Computed volume per atom, band gap and density of crystals of space group Pmma

For 10 crystals of space group Pmma, the volume per atom, band gap and density were obtained from rVV10 calculations carried out in the unnamed plane-wave code, and the results are compiled below. Unlike the other quantities, the mean atomic mass is fixed by the chemical formula and requires no calculation.

```
crystal  volume per atom (Å³)  band gap (eV)  density (g/cm³)  mean atomic mass (u)
ZrPbCl6                  27.8            0.0              3.8                  63.9
MnPbCl6                  26.7            0.0              3.7                  59.4
GeSn                     30.7            0.0              5.2                  95.7
HfPbCl6                  27.7            0.0              4.5                  74.8
ZnSnO2                   18.3            0.0              4.9                  54.0
ZnCuO2                   13.3            0.0              5.0                  40.2
ZnPbO2                   18.3            0.7              6.9                  76.1
TiPbCl6                  26.7            0.0              3.6                  58.5
WMoTe4                   26.6            0.7              8.2                 131.7
BSbN2                    13.5            0.0              4.9                  40.1
```

The densities range from 3.6 g/cm³ for TiPbCl6 to 8.2 g/cm³ for WMoTe4. A broad positive correlation between density and band gap is observed, with a higher density mostly going together with a larger band gap. A steady rise in density is observed along the series TiPbCl6 3.6 g/cm³, ZrPbCl6 3.8 g/cm³, HfPbCl6 4.5 g/cm³, in which one element is exchanged for successively heavier members of the same group.